**Crystals of space group P-6m2 that contain tellurium: calculated Poisson's ratio and elastic constant C33**

Table 1 gives calculated values of Poisson's ratio and elastic constant C33 for 7 crystals of space group P-6m2 that contain tellurium. The calculations used PET-OMat-S and were run in UPET.

| crystal | Poisson's ratio | C33 (GPa) |
|---|---|---|
| Ca3Te2Se | 0.2590 | 85 |
| Sr3Te2Se | 0.2598 | 74 |
| Mg2TeSe | 0.3049 | 107 |
| Sc2Te2Se | 0.3481 | 129 |
| Fe2TeSe | 0.3752 | 60 |
| Mg4As2Te | 0.3794 | 60 |
| Rb2HfCdTe4 | 0.3822 | 14 |

At 0.3822, the Poisson's ratio of Rb2HfCdTe4 is the highest in the set. At 0.2590, that of Ca3Te2Se is the lowest. Where the Poisson's ratio is higher, the elastic constant C33 is usually lower. One exception concerns Sc2Te2Se and Ca3Te2Se. Of the two, Sc2Te2Se has the higher Poisson's ratio, at 0.3481 compared with 0.2590. Its elastic constant C33 of 129 GPa is nevertheless higher than the 85 GPa found for Ca3Te2Se.